# Results for magnesium-doped crystals that contain oxygen, change in volume per atom and distance to the site's neighbours

This log entry collects the change in volume per atom and distance to the site's neighbours of 19 magnesium-doped crystals that contain oxygen, calculated at the MACE-MPA-0 level in MACE 0.3.16.

| crystal | crystal structure | defect | change in volume (%) | mean distance to neighbours (Å) |
|---|---|---|---|---|
| SiO2 | P3_221 | Mg-doped, cell of 27 atoms | 10.994 | 1.932 |
| Al2SiO5 | P-1 | Mg-doped, cell of 32 atoms | 2.251 | 2.064 |
| AlGa2InO6 | R3 | Mg-doped, cell of 40 atoms | 1.700 | 2.096 |
| AlFeBi2O6 | R3 | Mg-doped, cell of 40 atoms | 1.386 | 2.093 |
| GaIn3O6 | R3 | Mg-doped, cell of 40 atoms | 0.619 | 2.131 |
| Ga2O3 | R-3c | Mg-doped, cell of 40 atoms | 0.594 | 2.081 |
| Cr2CoO4 | spinel | Mg-doped, cell of 28 atoms | 0.290 | 1.990 |
| TaFePb2O6 | Fm-3m | Mg-doped, cell of 40 atoms | 0.113 | 2.073 |
| LuY2ScO6 | P3m1 | Mg-doped, cell of 40 atoms | 0.055 | 2.476 |
| Zn3CdO4 | Pm | Mg-doped, cell of 32 atoms | -0.093 | 1.984 |
| LiAlO2 | P3m1 | Mg-doped, cell of 36 atoms | -0.164 | 2.079 |
| NaLiNb2O6 | R3 | Mg-doped, cell of 40 atoms | -0.295 | 2.154 |
| ScAlGa2O6 | R3 | Mg-doped, cell of 40 atoms | -0.464 | 2.109 |
| NaLiTa2O6 | R3 | Mg-doped, cell of 40 atoms | -1.029 | 2.181 |
| GaInO3 | R32 | Mg-doped, cell of 40 atoms | -1.176 | 2.153 |
| NaScO2 | R-3m | Mg-doped, cell of 28 atoms | -1.421 | 2.167 |
| Na2TaNbO6 | R3 | Mg-doped, cell of 30 atoms | -1.556 | 2.205 |
| Na4TiP2O9 | Cmme | Mg-doped, cell of 32 atoms | -2.920 | 2.130 |
| NaBiO3 | R-3 | Mg-doped, cell of 30 atoms | -3.140 | 2.196 |

Range of change in volume per atom: from -3.140 % for Mg-doped NaBiO3 up to 10.994 % for Mg-doped SiO2. As a rule, though with exceptions, the change in volume per atom is smaller in crystals whose distance to the site's neighbours is larger. An exception is Mg-doped LuY2ScO6 against Mg-doped Na4TiP2O9. Its distance to the site's neighbours is larger (2.476 Å against 2.130 Å), yet its change in volume per atom is larger (0.055 % against -2.920 %). Among the 6 crystals that contain sodium, the mean change in volume per atom comes to -1.727 %, while the others have a mean of 1.239 %.